Densities of states near the Fermi level across crystals that contain silver, calculated values

I ran PBE+SOC calculations in GPAW 26.7.0 for 6 crystals that contain silver and collected their densities of states near the Fermi level in the table below. All structures used here had already been relaxed with PBE. Mean atomic masses are taken from the formulas, not from the calculations.

```
crystal     structure  DOS within 0.2 eV of the Fermi level (states/eV per atom)  mean atomic mass (u)
InAgSn           P3m1                                                       0.44                   114
Cu3AgPt            Cm                                                       0.36                    99
Ni3Ag3Sn2       P-4m2                                                       0.54                    92
CaAlAgAs2        Pmmm                                                       0.34                    65
LiAlAg2        P4/mmm                                                       0.26                    62
LiGa2AgSi2      P-3m1                                                       0.21                    52
```

I see a tendency for the mean atomic mass to follow the density of states near the Fermi level: where the density of states near the Fermi level is higher, the mean atomic mass is mostly higher too. I find that Ni3Ag3Sn2 and InAgSn break the tendency. Ni3Ag3Sn2 has the higher density of states near the Fermi level (0.54 states/eV per atom to 0.44 states/eV per atom), while its mean atomic mass, 92 u, is lower than that of InAgSn, 114 u. Of all entries, Ni3Ag3Sn2 shows the highest density of states near the Fermi level (0.54 states/eV per atom), while LiGa2AgSi2 shows the lowest density of states near the Fermi level (0.21 states/eV per atom).